**Table of work function, density of states near the Fermi level and surface energy for films that contain germanium**

The values below are calculated, not measured. They give the work function, density of states near the Fermi level and surface energy of 10 films that contain germanium, from PBEsol runs in the unnamed plane-wave code.

```json
[
  {"crystal": "Pt2SiGe(001)", "crystal structure": "P2_1", "film": "10.9 Å", "work function (eV)": 4.7, "DOS within 0.2 eV of the Fermi level (states/eV per atom)": 0.4, "surface energy (J/m²)": 0.926},
  {"crystal": "CaMgSi2Ge2(11-20)", "crystal structure": "R3m", "film": "5.8 Å", "work function (eV)": 3.8, "DOS within 0.2 eV of the Fermi level (states/eV per atom)": 0.5, "surface energy (J/m²)": 0.866},
  {"crystal": "Pt4SiGe(100)", "crystal structure": "C2/m", "film": "13.3 Å", "work function (eV)": 5.1, "DOS within 0.2 eV of the Fermi level (states/eV per atom)": 0.3, "surface energy (J/m²)": 1.359},
  {"crystal": "Si4Ge3SnC2(010)", "crystal structure": "Cm", "film": "5.5 Å", "work function (eV)": 4.9, "DOS within 0.2 eV of the Fermi level (states/eV per atom)": 0.4, "surface energy (J/m²)": 1.243},
  {"crystal": "Co4SiGe3(010)", "crystal structure": "Cm", "film": "9.1 Å", "work function (eV)": 4.9, "DOS within 0.2 eV of the Fermi level (states/eV per atom)": 0.8, "surface energy (J/m²)": 1.987},
  {"crystal": "NiPdGe(001)", "crystal structure": "P4/nmm", "film": "12.4 Å", "work function (eV)": 4.5, "DOS within 0.2 eV of the Fermi level (states/eV per atom)": 0.2, "surface energy (J/m²)": 1.281},
  {"crystal": "WGe2(101)", "crystal structure": "I4/mmm", "film": "9.2 Å", "work function (eV)": 4.8, "DOS within 0.2 eV of the Fermi level (states/eV per atom)": 0.4, "surface energy (J/m²)": 1.724},
  {"crystal": "BaPdSiGe2(100)", "crystal structure": "I4mm", "film": "4.5 Å", "work function (eV)": 3.6, "DOS within 0.2 eV of the Fermi level (states/eV per atom)": 0.7, "surface energy (J/m²)": 0.864},
  {"crystal": "PtGe(010)", "crystal structure": "Pnma", "film": "7.4 Å", "work function (eV)": 4.8, "DOS within 0.2 eV of the Fermi level (states/eV per atom)": 0.4, "surface energy (J/m²)": 1.389},
  {"crystal": "CoGe(010)", "crystal structure": "C2/m", "film": "9.3 Å", "work function (eV)": 4.9, "DOS within 0.2 eV of the Fermi level (states/eV per atom)": 0.8, "surface energy (J/m²)": 1.844}
]
```

Of all crystals here, Co4SiGe3(010) has the highest surface energy. Its value is 1.987 J/m². The lowest surface energy belongs to BaPdSiGe2(100), with 0.864 J/m². Crystals with a higher surface energy mostly have a larger work function as well. There are exceptions.

Si4Ge3SnC2(010) and WGe2(101) are a counterexample. With 1.724 J/m² against 1.243 J/m², WGe2(101) has the higher surface energy. But its work function is smaller: 4.8 eV, against 4.9 eV for Si4Ge3SnC2(010). The surface energy averages 1.208 J/m² over the 6 crystals that contain silicon. Over the other crystals it averages 1.559 J/m².